### Crystals that contain aluminium: calculated effective electron mass and minimum direct gap

Using SIESTA 5.4.2 with optB88-vdW, we computed the effective electron mass and minimum direct gap of 7 crystals that contain aluminium, and the table reports the results. The calculations start from structures that had been relaxed with PBEsol.

| crystal | structure | electron mass (mₑ) | minimum direct gap (eV) |
|---|---|---|---|
| AlGa4N5 | R-3m | 0.254 | 1.433 |
| AlGa2InO6 | Cm | 0.245 | 2.002 |
| AlInO3 | C2/m | 0.261 | 2.155 |
| Y4AlN5 | R-3m | 0.218 | 0.970 |
| AlInO3 | R3c | 0.294 | 2.550 |
| AlIn4N5 | R-3m | 0.127 | 0.703 |
| InAlSb2 | Cm | 0.041 | 0.517 |

The largest minimum direct gap in the table belongs to AlInO3 (R3c) (2.550 eV), and the smallest to InAlSb2 (0.517 eV). In general, the effective electron mass is larger where the minimum direct gap is larger, with some exceptions. AlGa2InO6 runs against this trend. Its minimum direct gap is larger than that of AlGa4N5 (2.002 eV against 1.433 eV), yet its effective electron mass is smaller (0.245 mₑ against 0.254 mₑ). Taking only the 3 crystals that contain oxygen, the mean minimum direct gap comes to 2.236 eV. Over all other entries it is 0.906 eV.